Calculated values of the maximum atomic spin moment and maximum gap near the Fermi level are reported for 9 point defects in crystals that contain nitrogen. All calculations were performed with VASP 6.6.1 at the PBE level. Structural relaxation was performed separately, using LDA, before the properties were computed.

| crystal | crystal structure | defect | max. spin moment of an atom (μB) | max. gap near the Fermi level (eV) |
|---|---|---|---|---|
| BN | – | Si-doped, sheet, cell of 32 atoms | 0.24 | 1.653 |
| Ge2SiN4 | Pm | Ge vacancy (site 3 of 4), cell of 27 atoms | 0.70 | 2.351 |
| InB2N3 | – | N vacancy, sheet, cell of 23 atoms | 0.29 | 0.887 |
| Sc2InN3 | P-3m1 | N interstitial, +3% biaxial strain in the (0001) plane, cell of 25 atoms | 0.26 | 0.256 |
| Sc2Al2InN5 | R3m | Zn-doped, cell of 40 atoms | 0.13 | 1.226 |
| Si3Ge3N8 | R3 | Ge vacancy, cell of 27 atoms | 0.51 | 2.456 |
| Si5GeN8 | Pm | C-doped, cell of 42 atoms | 0.36 | 2.647 |
| AlBN2 | P-4m2 | Al vacancy, −1.2% biaxial strain in the (001) plane, cell of 63 atoms | 0.17 | 2.519 |
| Ge3N4 | P6_3/m | Ge vacancy, cell of 27 atoms | 0.70 | 1.606 |

No clear relation between maximum atomic spin moment and maximum gap near the Fermi level is apparent in this set. Among the crystals listed, C-doped Si5GeN8 exhibits the largest maximum gap near the Fermi level, at 2.647 eV, while the N interstitial in Sc2InN3 exhibits the smallest, at 0.256 eV.